# Band gaps in crystals that contain bromine

For 15 crystals that contain bromine, band gaps were calculated with PBEsol, using GPAW. The results are collected below. The geometries come from a prior relaxation with PBE. The mean atomic mass is not a calculated result. It follows from the chemical formula. The band gaps from PBEsol are typically underestimated compared with measurements. These results do not establish that all of the crystals can be synthesized, and some exist only as calculated structures.

```
crystal                band gap (eV)  mean atomic mass (u)
Au3BrCl2 (Immm)                0.000                 123.6
Cs2TlBiBr6 (Fm-3m)             1.614                 115.9
Cs3BiSbBr9 (P3m1)              2.255                 103.5
CsCdBr3 (P6_3/mmc)             2.782                  97.0
WBrN (Cmmm)                    0.000                  92.6
CsCaBr3 (P6_3/mmc)             4.071                  82.5
Ag3BrCl2 (Immm)                0.612                  79.1
K2SnBr6 (Fm-3m)                1.144                  75.1
Sr2AgCBr (P4/mmm)              0.000                  75.0
GaCuAsBr (I2_12_12_1)          0.000                  72.0
Sr2CuCBr (P4/mmm)              0.000                  66.1
NaSr2CBr (P4mm)                0.000                  58.0
Mn2PBr (R-3m)                  0.595                  55.2
Sr2LiCBr (P4/mmm)              0.000                  54.8
Li2BrCl (P4/mmm)               5.267                  32.3
```

Crystals that contain caesium, 4 in number, average 2.680 eV in band gap, compared with 0.693 eV for the rest. The table shows no clear relation between band gap and mean atomic mass.